Silicon vacancies in crystals that contain silicon and their maximum shift of a host atom and outward shift of the neighbours

The table lists the maximum shift of a host atom and outward shift of the neighbours of 6 silicon vacancies in crystals that contain silicon. We calculate all values with PET-OMAD-S in UPET.

| crystal | crystal structure | defect | max. shift of a host atom (Å) | mean outward shift of neighbours (Å) |
|---|---|---|---|---|
| TiSi | Pnma | Si vacancy, cell of 31 atoms | 0.14 | -0.03 |
| ZrMoSi | Fmmm | Si vacancy, cell of 23 atoms | 0.09 | -0.02 |
| Si2GeC | R3m | Si vacancy (4-fold site), cell of 27 atoms | 0.44 | 0.16 |
| Ta5Si3 | I4/mcm | Si vacancy (10-fold site), cell of 31 atoms | 0.07 | -0.01 |
| Pt4SiGe | C2/m | Si vacancy, cell of 23 atoms | 0.07 | -0.04 |
| Cr3Si | Pm-3n | Si vacancy, cell of 31 atoms | 0.04 | -0.04 |

Of all the crystals here, the Si vacancy in Si2GeC shows the largest maximum shift of a host atom, at 0.44 Å, while the Si vacancy in Cr3Si shows the smallest maximum shift of a host atom, at 0.04 Å. The outward shift of the neighbours and the maximum shift of a host atom mostly rise together: a larger outward shift of the neighbours usually comes with a larger maximum shift of a host atom. The Si vacancy in Ta5Si3 does not follow this trend. Its outward shift of the neighbours is larger than that of the Si vacancy in TiSi (-0.01 Å against -0.03 Å), but its maximum shift of a host atom is smaller (0.07 Å against 0.14 Å).